# Crystals of space group P-4m2, with calculated elastic constant C33, effective hole mass and elastic constant C13

The table below lists the elastic constant C33, effective hole mass and elastic constant C13 of 19 crystals of space group P-4m2, all calculated with PBEsol in VASP.

```
crystal      C33 (GPa)  hole mass (mₑ)  C13 (GPa)
YGaN2              171             1.4      119.0
MgCdO2             135             0.6      103.9
B2SbAs             231             0.2       67.4
Al3CuP2Se2         110             0.5       63.0
Al3AsP2            120             0.3       62.2
Zn2SeS              98             0.3       58.8
Ga3InP4            124             0.2       58.5
ZnCd2HgS4           82             0.2       57.9
Al4As3P            112             0.3       57.3
AlIn5P6             98             0.2       54.9
ScAlAs2             99             0.8       54.7
MgHgS2              65             0.3       51.9
MgZn3Se4            82             0.3       50.2
Al2Ga2SbAs3        100             0.1       47.7
Cd2TeS              61             0.2       43.8
Al3GaSb4            80             0.1       39.8
Ba2CdSe2F2          61             0.8       38.7
ZnCdTe2             62             0.2       38.2
CsKCdSe2            50             1.1       19.1
```

Among the crystals listed, B2SbAs has the highest elastic constant C33, at 231 GPa, while CsKCdSe2 has the lowest, at 50 GPa. The elastic constants C33 and elastic constants C13 broadly follow each other: where the elastic constant C33 is higher, the elastic constant C13 is mostly higher too. A case that does not fit is the comparison of Al2Ga2SbAs3 (elastic constant C33 100 GPa, elastic constant C13 47.7 GPa) with ZnCd2HgS4 (elastic constant C33 82 GPa, elastic constant C13 57.9 GPa), where the higher elastic constant C33 is accompanied by a lower elastic constant C13. For the 3 entries that contain antimony, the elastic constant C33 averages 137 GPa. The corresponding mean for the other entries is 96 GPa.